I calculated the mean nearest-neighbour distance, effective electron mass and band gap of 17 crystals that contain sulfur with PBEsol, using GPAW 26.7.0, and collected the results in the table below.

| crystal | structure | mean nearest-neighbour distance (Å) | electron mass (mₑ) | band gap (eV) |
|---|---|---|---|---|
| Rb2TiCu2S4 | P4_2/mcm | 2.5392 | 0.807 | 1.6 |
| K2S3 | Pnma | 2.5042 | 0.681 | 1.1 |
| Mg2Cd2SeS3 | P3m1 | 2.4937 | 0.180 | 1.7 |
| Na3LiS4 | P-3m1 | 2.4910 | 0.594 | 1.2 |
| Zn3Cd3Te2Se3S | Cm | 2.4840 | 0.078 | 0.8 |
| BaS2 | I4/mmm | 2.4780 | 0.485 | 1.1 |
| ZnIn2Se2S2 | Cmm2 | 2.4125 | 0.141 | 1.0 |
| YCuS2 | P-4m2 | 2.3985 | 0.291 | 1.2 |
| GaAgSeS | I2_12_12_1 | 2.3895 | 0.083 | 0.6 |
| Al3Ga5Te2Se2S4 | P1 | 2.3680 | 0.657 | 1.3 |
| BaHfSO2 | P4/mmm | 2.3636 | 0.378 | 2.0 |
| Ag2HgGeS4 | I-4 | 2.3535 | 0.058 | 0.3 |
| Li4TiS4 | I-42m | 2.3493 | 1.031 | 2.4 |
| MgZn7Se2S6 | P3m1 | 2.3401 | 0.156 | 1.5 |
| BeHgS2 | P3m1 | 2.1995 | 0.139 | 0.8 |
| SiGeSeS3 | P1 | 2.1819 | 0.703 | 1.9 |
| B2TeS2 | I4_1md | 1.9887 | 0.891 | 1.7 |

In this table Li4TiS4 reaches the largest effective electron mass, 1.031 mₑ, while Ag2HgGeS4 has the smallest effective electron mass, 0.058 mₑ. Crystals with a larger effective electron mass mostly have a larger band gap as well. K2S3 has a larger effective electron mass than Mg2Cd2SeS3 (0.681 mₑ against 0.180 mₑ), yet its band gap is smaller (1.1 eV against 1.7 eV). Of the crystals in the table, 3 contain zinc. Their mean effective electron mass is 0.125 mₑ, while the others average 0.498 mₑ.